Computed minimum direct gap and volume per atom for crystals that contain zirconium

Listed below are the minimum direct gap and volume per atom of 12 crystals that contain zirconium, as calculated with r2SCAN+D3(BJ)-ATM in the unnamed plane-wave code.

```
crystal	structure	minimum direct gap (eV)	volume per atom (Å³)
ZrSi3O8	Cmmm	3.5	9.0
Li2MgZrO4	I-4m2	3.9	9.8
ZrSiO4	P-42_1m	3.2	10.1
ZrSiO4	Cmmm	2.0	10.2
ZrTi3O8	Cmmm	2.5	10.9
ZrSiO4	P2/c	4.4	11.1
ZrO2	P2_1/c	4.2	11.7
Ba3ZrTi2O9	Amm2	2.7	13.4
ZrHfO4	P2/c	4.8	14.1
BaZrO3	cubic perovskite	4.0	14.8
Zr3N4	I-43d	2.0	15.7
ZrTiS4	P-3m1	0.7	21.1
```

Between volume per atom and minimum direct gap there is no evident trend across the listed crystals. The largest minimum direct gap in the table belongs to ZrHfO4, at 4.8 eV, and the smallest to ZrTiS4, at 0.7 eV.